Listed below are the effective electron mass and minimum direct gap of 14 crystals of two elements, as calculated with PBEsol in SIESTA 5.4.2. All structures were first relaxed with PBE, and these relaxed structures were used here. Of the listed quantities, only the mean atomic mass is not a calculated result, since the formula fixes it.

```
crystal,structure,mean atomic mass (u),electron mass (mₑ),minimum direct gap (eV)
SiC11,Cm,13.35,0.6,2.426
Si3N4,P6_3/m,20.04,0.5,4.205
TiO2,Pnma,26.62,2.2,3.093
Si13Ge,R3m,31.27,0.3,1.273
GeO2,Pnma,34.88,0.4,2.694
Nb2O5,C2/c,37.97,1.1,2.547
ZrO2,Pnma,41.07,0.7,4.089
SnO2,Pa-3,50.24,0.1,0.409
Ta2O5,Pmmn,63.13,0.4,2.832
Ta2O5,Pmm2,63.13,0.5,2.528
Ta2O5,Cm,63.13,2.3,2.971
HfO2,Pnma,70.16,0.7,4.664
Ta3N5,Cmcm,76.61,0.4,1.365
TeSe2,P4_32_12,95.18,0.2,0.877
```

At the top end of the effective electron mass range stands Ta2O5 (Cm) with 2.3 mₑ. The bottom end is SnO2 with 0.1 mₑ. A larger effective electron mass usually goes with a larger minimum direct gap in this table, with some exceptions. One exception is Nb2O5: its effective electron mass is larger than that of Si3N4 (1.1 mₑ against 0.5 mₑ), yet its minimum direct gap is smaller, at 2.547 eV against 4.205 eV.